**Calculated minimum direct gap and volume per atom for crystals that contain oxygen**

This entry records minimum direct gap and volume per atom of 11 crystals that contain oxygen. The values were calculated with PBE+D3(BJ), using the unnamed code. Mean atomic masses were taken from the formulas and were not a result of the calculations.

```json
[
  {"crystal": "CdSnO2", "structure": "P4mm", "mean atomic mass (u)": 65.8, "minimum direct gap (eV)": 1.122, "volume per atom (Å³)": 17.034},
  {"crystal": "ZnSn2O3", "structure": "P2_1/m", "mean atomic mass (u)": 58.5, "minimum direct gap (eV)": 0.867, "volume per atom (Å³)": 17.326},
  {"crystal": "Bi2SI2O", "structure": "P-4m2", "mean atomic mass (u)": 120.0, "minimum direct gap (eV)": 1.613, "volume per atom (Å³)": 26.724},
  {"crystal": "HfO2", "structure": "CdI2 type", "mean atomic mass (u)": 70.2, "minimum direct gap (eV)": 4.853, "volume per atom (Å³)": 14.126},
  {"crystal": "Bi2SeO5", "structure": "Aem2", "mean atomic mass (u)": 72.1, "minimum direct gap (eV)": 2.940, "volume per atom (Å³)": 16.139},
  {"crystal": "Ga4GeO8", "structure": "C2/m", "mean atomic mass (u)": 36.9, "minimum direct gap (eV)": 2.204, "volume per atom (Å³)": 11.117},
  {"crystal": "Si3GeO8", "structure": "C2/m", "mean atomic mass (u)": 23.7, "minimum direct gap (eV)": 3.781, "volume per atom (Å³)": 8.299},
  {"crystal": "Ta2Mo2O11", "structure": "R-3m", "mean atomic mass (u)": 48.7, "minimum direct gap (eV)": 2.673, "volume per atom (Å³)": 15.703},
  {"crystal": "CrO3", "structure": "Ama2", "mean atomic mass (u)": 25.0, "minimum direct gap (eV)": 2.107, "volume per atom (Å³)": 14.721},
  {"crystal": "HfO2", "structure": "Pca2_1", "mean atomic mass (u)": 70.2, "minimum direct gap (eV)": 4.607, "volume per atom (Å³)": 11.220},
  {"crystal": "MgSn3O4", "structure": "Pmm2", "mean atomic mass (u)": 55.6, "minimum direct gap (eV)": 1.815, "volume per atom (Å³)": 17.366}
]
```

On the whole, a larger volume per atom went with a smaller minimum direct gap in this table. Bi2SI2O and ZnSn2O3 did not fit the tendency. Bi2SI2O had the larger volume per atom, 26.724 Å³ against 17.326 Å³, and still the larger minimum direct gap, 1.613 eV against 0.867 eV. The 3 crystals that contain tin had a mean minimum direct gap of 1.268 eV, the others one of 3.097 eV. Although Ga4GeO8 and HfO2 (Pca2_1) were close in volume per atom (11.117 Å³, 11.220 Å³), their minimum direct gap was not: 2.204 eV for Ga4GeO8, 4.607 eV for HfO2 (Pca2_1).